### Calculated band gaps of crystals that contain zinc

The table lists the band gaps of 11 crystals that contain zinc, calculated with WC in FLEUR MaX-R8.1. All structures had been relaxed with r2SCAN prior to these calculations. Mean atomic masses are derived from the formulae and do not result from the calculations. Calculations with WC tend to give band gaps smaller than experiment. Whether each of these crystals can be made is not addressed by calculations of this kind, and some exist only in computation.

```json
[
  {"crystal": "HfZn2", "structure": "cubic Laves", "mean atomic mass (u)": 103, "band gap (eV)": 0.000},
  {"crystal": "LaZn3SiPb", "structure": "P6_3/mmc", "mean atomic mass (u)": 95, "band gap (eV)": 0.000},
  {"crystal": "SrZn2Sb2", "structure": "P-3m1", "mean atomic mass (u)": 92, "band gap (eV)": 0.000},
  {"crystal": "Ti4ZnPbN2", "structure": "P-6m2", "mean atomic mass (u)": 62, "band gap (eV)": 0.000},
  {"crystal": "CdZnS2", "structure": "P-4m2", "mean atomic mass (u)": 60, "band gap (eV)": 1.278},
  {"crystal": "ZnCuAgSnS4", "structure": "I-4", "mean atomic mass (u)": 60, "band gap (eV)": 0.000},
  {"crystal": "Zn2SeS", "structure": "R3m", "mean atomic mass (u)": 60, "band gap (eV)": 1.330},
  {"crystal": "HfZn2SnO6", "structure": "R3", "mean atomic mass (u)": 52, "band gap (eV)": 2.400},
  {"crystal": "ZnS", "structure": "R3m", "mean atomic mass (u)": 49, "band gap (eV)": 2.021},
  {"crystal": "ZrZnN2", "structure": "P3m1", "mean atomic mass (u)": 46, "band gap (eV)": 2.063},
  {"crystal": "ZnGeO3", "structure": "R3c", "mean atomic mass (u)": 37, "band gap (eV)": 1.776}
]
```

The data show a general trend of band gap falling with increasing mean atomic mass. Compared with ZnGeO3, HfZn2SnO6 has a higher mean atomic mass (52 u against 37 u), while its band gap is larger (2.400 eV against 1.776 eV).